Below are the volume per atom, formation energy and density of 18 crystals that contain iridium, as calculated using LDA in VASP 6.6.1. The mean atomic mass is derived from the formula, not from the calculations.

| crystal | structure | mean atomic mass (u) | volume per atom (Å³) | formation energy (eV/atom) | density (g/cm³) |
|---|---|---|---|---|---|
| IrS2 | rutile | 85.45 | 17.12 | -0.3649 | 8.29 |
| NiIr2 | CdI2 type | 147.71 | 12.86 | 0.0343 | 19.08 |
| Al3Cu3Ir2 | P-6m2 | 82.00 | 14.06 | -0.3321 | 9.69 |
| Cu11Ag3Ir2 | P3m1 | 87.94 | 12.52 | 0.1292 | 11.66 |
| CoCuRhIr | P3m1 | 104.40 | 12.38 | 0.0844 | 14.01 |
| Ir3RuO8 | C2/m | 67.14 | 10.34 | -1.2714 | 10.79 |
| TiIr3O8 | C2/m | 62.71 | 10.41 | -1.7227 | 10.00 |
| CoPtIr | P3m1 | 148.74 | 13.13 | 0.0432 | 18.81 |
| Ir3Ge | I4/mcm | 162.32 | 14.06 | -0.1072 | 19.17 |
| Co2NiIrGe4 | Pm | 82.41 | 13.37 | -0.3470 | 10.23 |
| NiPt2IrSi2 | R-3m | 116.21 | 14.56 | -0.1492 | 13.25 |
| AgPtIr3 | R3m | 175.92 | 14.51 | 0.1635 | 20.13 |
| Pd3Ir | P-3m1 | 127.87 | 14.14 | 0.0735 | 15.02 |
| LiIr2Si | Heusler | 104.87 | 11.82 | -0.7336 | 14.73 |
| Ti2Co5Ir | Amm2 | 72.83 | 11.34 | -0.3891 | 10.67 |
| TiIrRu2O8 | Cmm2 | 47.52 | 10.23 | -1.8474 | 7.71 |
| NbIrS | Pmn2_1 | 105.73 | 17.58 | -0.5195 | 9.99 |
| Mn2CoIrSi2 | Pmc2_1 | 69.53 | 11.96 | -0.4068 | 9.65 |

The formation energy ranges from -1.8474 eV/atom for TiIrRu2O8 to 0.1635 eV/atom for AgPtIr3. There is a general tendency for the mean atomic mass to be higher where the formation energy is higher. Al3Cu3Ir2 and LiIr2Si are an exception: the formation energy of Al3Cu3Ir2 is higher (-0.3321 eV/atom against -0.7336 eV/atom), but its mean atomic mass of 82.00 u is lower than that of LiIr2Si (104.87 u). The 3 crystals that contain oxygen have a mean formation energy of -1.6138 eV/atom, against -0.1881 eV/atom for the remainder.